# Crystals that contain cobalt: net spin moment per atom, density and volume per atom

Using VASP with PBEsol, we computed the net spin moment per atom, density and volume per atom of 11 crystals that contain cobalt. The table gives the values.

```
crystal      structure  net moment per atom (μB)  density (g/cm³)  volume per atom (Å³)
ZrCo6NiGe5       P-6m2                     0.053            8.839                  12.5
Al4CoNiRh2      P4/mmm                     0.022            7.205                  12.4
Co4NiPt2          C2/m                     1.170           13.611                  11.9
CoAg         CsCl type                     0.799           10.179                  13.6
Co8AsP3             Pm                     0.063            8.399                  10.5
CoCu2GeSe4       I-42m                     0.299            5.784                  20.6
Co3Ge2S2          R-3m                     0.063            6.948                  13.2
CoPt              P2/m                     1.079           16.290                  12.9
CoO             Cmc2_1                     0.000            5.939                  10.5
MnCo3Ni            R3m                     0.859            9.389                  10.3
CoAg5Pd3Sn3       P3m1                     0.152           10.516                  16.8
```

Of the crystals in the table, CoPt had the highest density (16.290 g/cm³) and CoCu2GeSe4 the lowest density (5.784 g/cm³). In most cases, the crystals with the higher density also showed the larger net spin moment per atom. An exception to this was found in ZrCo6NiGe5 compared with CoCu2GeSe4: 8.839 g/cm³ against 5.784 g/cm³ for the density, which is higher for ZrCo6NiGe5, but 0.053 μB against 0.299 μB for the net spin moment per atom, which is smaller for ZrCo6NiGe5. CoAg5Pd3Sn3 and MnCo3Ni also went against the trend: CoAg5Pd3Sn3 had the higher density (10.516 g/cm³ against 9.389 g/cm³), yet its net spin moment per atom was smaller than that of MnCo3Ni (0.152 μB against 0.859 μB).